# Calculated band gaps of crystals of space group P4/mmm that contain oxygen

Listed below are 10 crystals of space group P4/mmm that contain oxygen together with their band gaps, as calculated with G0W0@PBE in VASP 6.6.1. Before these calculations, all structures were relaxed with r2SCAN. Unlike the other columns, the mean atomic mass is not calculated but read off from the formula.

| crystal | band gap (eV) | mean atomic mass (u) |
|---|---|---|
| Ba2ScNbO6 | 1.97 | 50.85 |
| BaSrO4 | 4.41 | 48.16 |
| TaHO2 | 2.46 | 53.49 |
| HfAl2PbO6 | 3.34 | 53.56 |
| La2ScAlO6 | 4.12 | 44.58 |
| TaBrO2 | 2.13 | 73.21 |
| SrHfAl2O6 | 3.63 | 41.61 |
| NaHf2BiO6 | 2.90 | 68.49 |
| Sr2TiSnO6 | 4.64 | 43.78 |
| ScNbPb2O6 | 2.34 | 64.83 |

The band gap and the mean atomic mass broadly run against each other: where the band gap is larger, the mean atomic mass is usually lower. Compare NaHf2BiO6 with Ba2ScNbO6. Although NaHf2BiO6 has the larger band gap (2.90 eV versus 1.97 eV), its mean atomic mass of 68.49 u is higher than that of Ba2ScNbO6, which is 50.85 u. The 3 crystals that contain strontium have a mean band gap of 4.23 eV, the others one of 2.75 eV. The band gap is largest for Sr2TiSnO6 (4.64 eV) and smallest for Ba2ScNbO6 (1.97 eV).